We calculated the work function and mean nearest-neighbour distance of 10 films that contain tin with PBE in VASP 6.6.1, and the table collects the results.

\begin{tabular}{lrrrr}
\hline
crystal & crystal structure & film & work function (eV) & mean nearest-neighbour distance (Å) \\
\hline
La2Co2SiSn(100) & – & 8 Å, Sn at the surface & 3.18 & 2.514 \\
CeSn3(111) & Cu3Au type & 5.4 Å & 3.62 & 3.187 \\
SnS(110) & rock salt & 6.1 Å & 3.98 & 2.819 \\
AlNi2Sn(001) & – & 10 Å, Sn at the surface & 4.13 & 2.487 \\
MgCuSn(110) & half-Heusler & 4.4 Å & 4.14 & 2.633 \\
AuSn(10-10) & NiAs type & 7.6 Å & 4.14 & 2.832 \\
AuSn4(001) & Ccce & 13.1 Å & 4.23 & 2.838 \\
PdSn(100) & Pnma & 9.3 Å & 4.26 & 2.705 \\
Ni3Sn2Sb2(001) & C2/m & 15.6 Å & 4.40 & 2.594 \\
SnTeS(001) & F-43m & 5.6 Å & 4.71 & 2.684 \\
\hline
\end{tabular}

No clear link between work function and mean nearest-neighbour distance can be seen in these values. The work function ranges from 3.18 eV for La2Co2SiSn(100) to 4.71 eV for SnTeS(001).